Calculated ionisation energy and band gap of films with (10-10) faces

Calculations with PW91, carried out in SIESTA 5.4.2, provide the ionisation energy and band gap of the 7 films with (10-10) faces listed below. The crystal structures used here had previously been relaxed with PBE.

| crystal | crystal structure | film | ionisation energy (eV) | band gap (eV) |
|---|---|---|---|---|
| Hf3As2S3(10-10) | P-62m | 6.2 Å | 3.4 | 0.2 |
| Sc2GaN3(10-10) | P-3m1 | 8.2 Å | 4.0 | 0.8 |
| Si(10-10) | R-3 | 8.9 Å, H-capped | 4.8 | 0.8 |
| TiTl2As2S6(10-10) | P-3 | 5.7 Å | 4.8 | 0.9 |
| CdTe(10-10) | wurtzite | 4.0 Å | 5.3 | 1.9 |
| AlGa5N6(10-10) | P31m | 14.4 Å | 5.9 | 2.0 |
| Li3Al2GaO6(10-10) | P31m | 4.6 Å | 6.1 | 2.2 |

The data indicate that ionisation energy and band gap tend to increase together. A higher ionisation energy is mostly accompanied by a larger band gap.